## Crystals of space group Pmm2 that contain sulfur: lattice parameter a and lattice parameter b

All the values in the table below come from calculations, not measurements: GFN1-xTB in tblite was used to work out the lattice parameter a and lattice parameter b of 15 crystals of space group Pmm2 that contain sulfur.

```
crystal     a (Å)    b (Å)
W3MoSe4S4  3.2475  11.8092
W2SeS3     3.2185  11.6920
W3MoS8     3.2114  11.5179
TaW3S8     3.1866  11.4641
TaW2MoS8   3.1999  11.4422
TaWMo2S8   3.2248  11.4183
NbW3S8     3.2023  11.4085
TiW2MoS8   3.2303  11.3811
NbW2MoS8   3.2144  11.3796
VW3S8      3.1865  11.3503
NbWMo2S8   3.2356  11.3454
NbMo3S8    3.2479  11.3414
VW2MoS8    3.2072  11.3211
ZrTaW2S8   3.3006  11.3135
VWMo2S8    3.2135  11.2987
```

In this table, the lattice parameter b and the lattice parameter a show no clear relation to each other. The lattice parameter a ranges from 3.1865 Å for VW3S8 up to 3.3006 Å for ZrTaW2S8. For VW3S8 3.1865 Å, NbW3S8 3.2023 Å, TaW3S8 3.1866 Å, where a single element moves down its group, the lattice parameter a does not rise or fall consistently.